Collected here are 8 crystals of three elements together with their density, band gap and shear modulus, as calculated in Quantum ESPRESSO with PBEsol.

| crystal | structure | density (g/cm³) | band gap (eV) | shear modulus (GPa) |
|---|---|---|---|---|
| TiPtSi | Pnma | 10.336 | 0.0 | 105 |
| Li9BiSb2 | Immm | 4.073 | 0.6 | 26 |
| GeSnSe2 | P4/mmm | 6.044 | 0.0 | 39 |
| TiMo2B6 | R-3m | 6.593 | 0.0 | 195 |
| LiRuN | P6_3mc | 5.462 | 0.3 | 35 |
| Y3TiN4 | Pm-3m | 5.892 | 0.0 | 143 |
| KNa3Cl4 | Pm-3m | 2.115 | 4.7 | 13 |
| TiAlAu2 | Heusler | 12.036 | 0.0 | 30 |

Crystals with a larger band gap tend to have a lower shear modulus. One exception is LiRuN, which has a larger band gap than TiAlAu2 (0.3 eV against 0.0 eV) but a higher shear modulus (35 GPa against 30 GPa). Among the crystals, 4 contain titanium. Their shear modulus averages 118 GPa, while that of the others averages 28 GPa.